Distance to the site's neighbours and change in volume per atom for a set of point defects in crystals that contain nitrogen

The distance to the site's neighbours and change in volume per atom of 13 point defects in crystals that contain nitrogen are given in the table below. None of these values is measured: each was calculated with MACE-MPA-0 in MACE.

```
crystal  crystal structure                                             defect  mean distance to neighbours (Å)  change in volume (%)
ZnSiN2              Pna2_1                         Sn-doped, cell of 32 atoms                           2.0371                 3.765
SiGeN2O                 Cm                                             25% Bi                           2.2323                 3.518
TiMo3N4              P-6m2                         Bi-doped, cell of 32 atoms                           2.4067                 3.318
Si3N4               P6_3/m                         Ir-doped, cell of 42 atoms                           1.9385                 1.891
Ti4AlN3           P6_3/mmc                                            16.7% C                           2.1265                 1.307
Ta3N5                 Cmcm                                           8.33% Sn                           2.1702                 1.147
CrWCN                 Pmm2                                              25% V                           2.1206                 0.910
Zr3TiN4              Pm-3m                         Hf-doped, cell of 32 atoms                           2.2744                 0.800
Zr4HfN5               R-3m                          C-doped, cell of 30 atoms                           2.2860                 0.344
Sc2InN3             I4/mmm                         Zr-doped, cell of 30 atoms                           2.2737                 0.183
ZrTiN               Pmn2_1                          O-doped, cell of 24 atoms                           2.2185                −0.416
LuN                 I4/mmm  6.25% Hf, −0.8% biaxial strain in the (001) plane                           2.2676                −0.511
MgSiN2              Pna2_1                                            12.5% B                           1.6341                −2.390
```

Of the crystals in the table, Sn-doped ZnSiN2 has the largest change in volume per atom (3.765 %) and MgSiN2 with 12.5% B has the smallest change in volume per atom (−2.390 %). The change in volume per atom and the distance to the site's neighbours do not appear to be related in any obvious way here.